Computed elastic constant C33 and elastic constant C11 of crystals of space group P-6m2

For 8 crystals of space group P-6m2 the elastic constant C33 and elastic constant C11 were computed with r2SCAN, using the unnamed code, and the results are listed below.

| crystal | C33 (GPa) | C11 (GPa) |
|---|---|---|
| ZrTaNb2N4 | 644 | 593.82 |
| TaNb2P3 | 424 | 287.75 |
| Ta3VN4 | 873 | 664.76 |
| CaZnO2 | 223 | 144.95 |
| TaNb3N4 | 674 | 634.05 |
| TiNbCo6 | 476 | 413.74 |
| HfMoN2 | 452 | 497.15 |
| Mo2AsP | 457 | 325.78 |

The elastic constant C11 is highest for Ta3VN4, with 664.76 GPa, and lowest for CaZnO2, with 144.95 GPa. Crystals with a higher elastic constant C11 tend to have a higher elastic constant C33 as well, though this is a tendency rather than a strict rule. The trend does not hold everywhere. HfMoN2 has a higher elastic constant C11 than TiNbCo6 (497.15 GPa vs. 413.74 GPa), and still its elastic constant C33 (452 GPa) is lower than that of TiNbCo6 (476 GPa). Averaged over the 4 entries that contain nitrogen, the elastic constant C11 is 597.44 GPa, compared with 293.06 GPa for the remaining ones.